## Distance to the site's neighbours and change in volume per atom of cadmium-doped crystals

The following table gives calculated values of distance to the site's neighbours and change in volume per atom for 15 cadmium-doped crystals. All calculations used PBEsol and were run in VASP.

```json
[
  {"crystal": "Zn2SeS", "crystal structure": "P-4m2", "defect": "Cd-doped, cell of 32 atoms", "mean distance to neighbours (Å)": 2.501, "change in volume (%)": 1.61},
  {"crystal": "NaGaSi2O6", "crystal structure": "C2/c", "defect": "Cd-doped, cell of 40 atoms", "mean distance to neighbours (Å)": 2.215, "change in volume (%)": 3.15},
  {"crystal": "Al3Ga2InAs6", "crystal structure": "Cm", "defect": "Cd-doped, cell of 24 atoms", "mean distance to neighbours (Å)": 2.597, "change in volume (%)": 1.37},
  {"crystal": "SrAgAs", "crystal structure": "P6_3/mmc", "defect": "Cd-doped, cell of 24 atoms", "mean distance to neighbours (Å)": 2.644, "change in volume (%)": 0.90},
  {"crystal": "K2SnAs2S6", "crystal structure": "P-3", "defect": "Cd-doped, cell of 33 atoms", "mean distance to neighbours (Å)": 2.579, "change in volume (%)": -1.16},
  {"crystal": "In2Ag2Se3S", "crystal structure": "C2", "defect": "Cd-doped, cell of 32 atoms", "mean distance to neighbours (Å)": 2.599, "change in volume (%)": -0.36},
  {"crystal": "GaAlN2", "crystal structure": "Pmn2_1", "defect": "Cd-doped, cell of 32 atoms", "mean distance to neighbours (Å)": 2.174, "change in volume (%)": 2.24},
  {"crystal": "Ga5InP6", "crystal structure": "P3m1", "defect": "Cd-doped, cell of 36 atoms", "mean distance to neighbours (Å)": 2.497, "change in volume (%)": 0.98},
  {"crystal": "Cs2AgBiBr6", "crystal structure": "Fm-3m", "defect": "Cd-doped, cell of 40 atoms", "mean distance to neighbours (Å)": 2.766, "change in volume (%)": 1.19},
  {"crystal": "In2Ag9Au", "crystal structure": "P4/mmm", "defect": "Cd-doped, cell of 24 atoms", "mean distance to neighbours (Å)": 2.912, "change in volume (%)": -0.33},
  {"crystal": "ScAl2GaN4", "crystal structure": "Pm", "defect": "Cd-doped, cell of 32 atoms", "mean distance to neighbours (Å)": 2.220, "change in volume (%)": 2.39},
  {"crystal": "GaIn2Sb3", "crystal structure": "Imm2", "defect": "Cd-doped, cell of 30 atoms", "mean distance to neighbours (Å)": 2.776, "change in volume (%)": 0.77},
  {"crystal": "AlIn4Sb4As", "crystal structure": "R3m", "defect": "Cd-doped, cell of 30 atoms", "mean distance to neighbours (Å)": 2.761, "change in volume (%)": -0.52},
  {"crystal": "ScInN2", "crystal structure": "R-3m", "defect": "Cd-doped, cell of 28 atoms", "mean distance to neighbours (Å)": 2.362, "change in volume (%)": 1.32},
  {"crystal": "ZnGeSb2", "crystal structure": "I-42d", "defect": "Cd-doped, cell of 32 atoms", "mean distance to neighbours (Å)": 2.745, "change in volume (%)": 1.26}
]
```

Crystals with a larger change in volume per atom tend to have a smaller distance to the site's neighbours. Compare Cd-doped Cs2AgBiBr6 and Cd-doped K2SnAs2S6: the change in volume per atom is 1.19 % for Cd-doped Cs2AgBiBr6 and −1.16 % for Cd-doped K2SnAs2S6, so Cd-doped Cs2AgBiBr6 has the larger change in volume per atom. Its distance to the site's neighbours, however, is larger: 2.766 Å against 2.579 Å.

The distance to the site's neighbours is largest for Cd-doped In2Ag9Au and smallest for Cd-doped GaAlN2, at 2.912 Å and 2.174 Å respectively. The 3 crystals that contain nitrogen have a mean distance to the site's neighbours of 2.252 Å. The others have a mean of 2.633 Å.